The table below lists elastic constant C13, elastic constant C44 and density for 9 crystals that contain indium. All values were calculated with PET-OMat-S in UPET.

| crystal | structure | C13 (GPa) | C44 (GPa) | density (g/cm³) |
|---|---|---|---|---|
| Al5In2Sb2As5 | R3m | 30.87 | 26.8 | 4.3 |
| AlInAg2Te4 | I-4 | 32.82 | 20.4 | 5.4 |
| Ga2InP3 | P3m1 | 34.75 | 35.8 | 4.2 |
| AlIn2Sb3 | P-3m1 | 44.29 | 19.7 | 6.3 |
| ZrInCuBi | P4/nmm | 69.44 | 19.6 | 9.3 |
| Ga3In4N7 | R3m | 69.95 | 56.6 | 6.4 |
| Y2Sc2InN5 | R3m | 80.82 | 93.7 | 5.7 |
| YIn7N8 | P4/mmm | 114.14 | 115.1 | 7.8 |
| InNi9Sn2 | P-6m2 | 127.62 | 70.7 | 8.6 |

As a general tendency, the elastic constant C13 is higher in crystals whose elastic constant C44 is higher. For Al5In2Sb2As5 and ZrInCuBi the pattern is reversed: Al5In2Sb2As5 leads in elastic constant C44 (26.8 GPa against 19.6 GPa), yet its elastic constant C13 is lower (30.87 GPa against 69.44 GPa).